Overview of the shear modulus and elastic constant C11 of elemental crystals

For 13 elemental crystals, I calculated the shear modulus and elastic constant C11 with optB88-vdW as implemented in SIESTA. The results are collected in the following table.

| crystal | structure | shear modulus (GPa) | C11 (GPa) |
|---|---|---|---|
| Li | bcc | 5 | 15 |
| La | fcc | 15 | 41 |
| Li | fcc | 6 | 15 |
| Ru | fcc | 181 | 462 |
| Pm | fcc | 21 | 59 |
| Cd | R-3m | 9 | 50 |
| Te | P3_121 | 25 | 66 |
| Te | Pm-3m | 14 | 109 |
| Pt | fcc | 46 | 276 |
| Ir | fcc | 196 | 526 |
| Na | bcc | 4 | 12 |
| C | diamond | 500 | 1018 |
| Al | fcc | 20 | 92 |

In this set, the shear modulus is highest for C and lowest for Na. As a rule, though with some exceptions, I find a higher elastic constant C11 for crystals whose shear modulus is higher. This does not hold for Pm and Te (Pm-3m). Although the shear modulus of Pm is higher (21 GPa compared with 14 GPa), its elastic constant C11 of 59 GPa is lower than the 109 GPa of Te (Pm-3m).